The following table gathers calculated values of the maximum shift of a host atom and outward shift of the neighbours for 15 sulfur vacancies. All of them come from PET-OMAD-S calculations carried out in UPET.

\begin{tabular}{lrrrr}
\hline
crystal & crystal structure & defect & max. shift of a host atom (Å) & mean outward shift of neighbours (Å) \\
\hline
Hf2S & P6\_3/mmc & S vacancy, cell of 23 atoms & 0.061 & -0.1 \\
CdS & rock salt & S vacancy, cell of 31 atoms & 0.069 & 0.1 \\
NiS & P4\_2/mmc & S vacancy, cell of 31 atoms & 0.074 & -0.1 \\
PbS & rock salt & S vacancy, cell of 31 atoms & 0.094 & -0.1 \\
Pb7SeS6 & C2/m & S vacancy (site 2 of 3), cell of 27 atoms & 0.175 & -0.1 \\
PdPt3S4 & Fmmm & S vacancy, cell of 23 atoms & 0.189 & -0.1 \\
SnSO & P2\_13 & S vacancy, cell of 23 atoms & 0.254 & -0.1 \\
Nb2PdS6 & – & S vacancy (site 2 of 3), sheet, cell of 26 atoms & 0.259 & 0.0 \\
Sn4TeS7 & – & S vacancy (site 3 of 3), sheet, cell of 35 atoms & 0.339 & 0.3 \\
Hf2SnS6 & – & S vacancy (next to 3 Hf), sheet, cell of 26 atoms & 0.407 & 0.3 \\
Sn4TeSe2S5 & Cm & S vacancy (site 4 of 4), cell of 23 atoms & 0.475 & 0.1 \\
PdSeS & P2\_1/c & S vacancy, cell of 23 atoms & 0.494 & 0.0 \\
MgCd3S4 & Amm2 & S vacancy (next to 4 Cd), cell of 31 atoms & 0.549 & -0.4 \\
MgCdS2 & P3m1 & S vacancy (next to 1 Cd and 3 Mg), cell of 35 atoms & 0.816 & -0.3 \\
Zn7CdS8 & P3m1 & S vacancy (site 8 of 8), cell of 47 atoms & 0.890 & -0.3 \\
\hline
\end{tabular}

Knowing the maximum shift of a host atom of a crystal here tells us little about its outward shift of the neighbours, since the two do not appear to be related in any clear way. Averaged over the 4 crystals that contain cadmium, the maximum shift of a host atom is 0.581 Å, compared with 0.256 Å for the remaining ones. The maximum shift of a host atom spans a range from 0.061 Å for the S vacancy in Hf2S to 0.890 Å for the S vacancy in Zn7CdS8.